Work function and density of states near the Fermi level of films that contain titanium

Each row is one of 8 films that contain titanium. The work function and density of states near the Fermi level come from calculations with vdW-DF-cx. The program was SIESTA 5.4.2. The structures were relaxed beforehand with PBE.

```
crystal,crystal structure,film,work function (eV),DOS within 0.2 eV of the Fermi level (states/eV per atom)
TiSiGe(110),F222,6.4 Å,4.58,0.475
TiMoSi2Ge2(100),C2,6.3 Å,4.31,0.683
TiNiSi2(100),Pmn2_1,7.6 Å,4.22,0.469
Ti2AlGa(110),Pmmm,6.9 Å,4.11,1.146
TiMoN2(10-10),P-3m1,9.9 Å,4.09,0.437
TiAl2(001),I4_1/amd,12.2 Å,4.04,0.481
TiSi(100),Cmmm,9.1 Å,3.64,0.802
ZrTiCS(11-20),R3m,8.4 Å,3.21,0.514
```

These crystals show no clear relation between density of states near the Fermi level and work function. The largest work function belongs to TiSiGe(110), with 4.58 eV. The smallest work function belongs to ZrTiCS(11-20), with 3.21 eV.